### Films with (11-20) faces: ionisation energy and minimum direct gap

The table lists the ionisation energy and minimum direct gap of 7 films with (11-20) faces. All values were calculated with r2SCAN in VASP 6.6.1.

```
crystal,crystal structure,film,ionisation energy (eV),minimum direct gap (eV)
Zn2SeS(11-20),P3m1,7.8 Å,6.3,2.9
MgTe(11-20),wurtzite,6.9 Å,6.0,3.3
MgS2(11-20),R-3m,7.9 Å,5.4,1.7
Si3Ge(11-20),R3m,"3.9 Å, H-capped",5.2,2.4
AlIn2SbAs2(11-20),P3m1,6.5 Å,5.2,0.7
GaInBiAs(11-20),R3m,6.6 Å,4.7,0.5
PbTe(11-20),NiAs type,11.2 Å,4.5,0.2
```

There is a positive tendency. Where the ionisation energy is higher, the minimum direct gap is mostly larger too. Compare Zn2SeS(11-20) and MgTe(11-20). The ionisation energy of Zn2SeS(11-20) is higher: 6.3 eV against 6.0 eV. But its minimum direct gap is smaller: 2.9 eV against 3.3 eV. The minimum direct gap is largest for MgTe(11-20), 3.3 eV, and smallest for PbTe(11-20), 0.2 eV.